**Calculated formation energy and volume per atom of crystals of space group P6/mmm**

Here you find 9 crystals of space group P6/mmm with their formation energy and volume per atom, all calculated with SevenNet-l3i5 using SevenNet.

| crystal | formation energy (eV/atom) | volume per atom (Å³) |
|---|---|---|
| BaAs2 | -0.7254 | 29.86 |
| Gd2O3 | -3.2691 | 19.66 |
| MgCo6Ge6 | -0.2606 | 13.20 |
| LaOs3Si2 | -0.4512 | 17.28 |
| LaPt5 | -0.7764 | 19.11 |
| LaRu3Si2 | -0.6679 | 16.95 |
| KAs4IO6 | -1.3097 | 20.02 |
| LaIr3Si2 | -0.9580 | 17.05 |
| TiCo6Ge6 | -0.3356 | 13.00 |

Of all entries, BaAs2 has the largest volume per atom, at 29.86 Å³, and TiCo6Ge6 the smallest, at 13.00 Å³. I see a tendency for volume per atom and formation energy to move in opposite directions, with some exceptions. Compare BaAs2 with Gd2O3: with volume per atom values of 29.86 Å³ and 19.66 Å³, the volume per atom of BaAs2 is larger. Its formation energy, however, is higher, at -0.7254 eV/atom against -3.2691 eV/atom.